## Table of mean nearest-neighbour distance and formation energy for crystals that contain zirconium

For 9 crystals that contain zirconium, the table gives the mean nearest-neighbour distance and formation energy calculated with PBEsol in VASP.

| crystal | structure | mean nearest-neighbour distance (Å) | formation energy (eV/atom) |
|---|---|---|---|
| ZrV3 | Fm-3m | 2.69 | 0.1924 |
| CaZrIr4 | Pmma | 2.71 | −0.5654 |
| Zr2HfN3 | C2/m | 2.24 | −1.9800 |
| ZrHf3Se8 | Pmm2 | 2.65 | −1.0509 |
| ZrCu2Pd | P4/mmm | 2.68 | −0.1271 |
| ZrHfSi2O8 | Cm | 1.78 | −3.0965 |
| Zr4Hf2B5C | P3m1 | 2.38 | −0.5048 |
| KSrZrNbO6 | P4_2/mmc | 2.17 | −3.0189 |
| ZrNbWC3 | P3m1 | 2.22 | −0.5095 |

As a rule, a larger mean nearest-neighbour distance goes with a higher formation energy in this table, though not in every case. Against the tendency, CaZrIr4 has a larger mean nearest-neighbour distance than ZrCu2Pd (2.71 Å against 2.68 Å) and still a formation energy that is lower, −0.5654 eV/atom against −0.1271 eV/atom. Another such case involves ZrHf3Se8 and ZrNbWC3. Although the mean nearest-neighbour distance of ZrHf3Se8 (2.65 Å) is larger than that of ZrNbWC3 (2.22 Å), the formation energy of ZrHf3Se8 is lower, at −1.0509 eV/atom compared with −0.5095 eV/atom. Formation energy ranges from −3.0965 eV/atom for ZrHfSi2O8 to 0.1924 eV/atom for ZrV3. Zr2HfN3 and ZrNbWC3 have nearly the same mean nearest-neighbour distance (2.24 Å and 2.22 Å) but clearly different formation energy, −1.9800 eV/atom against −0.5095 eV/atom.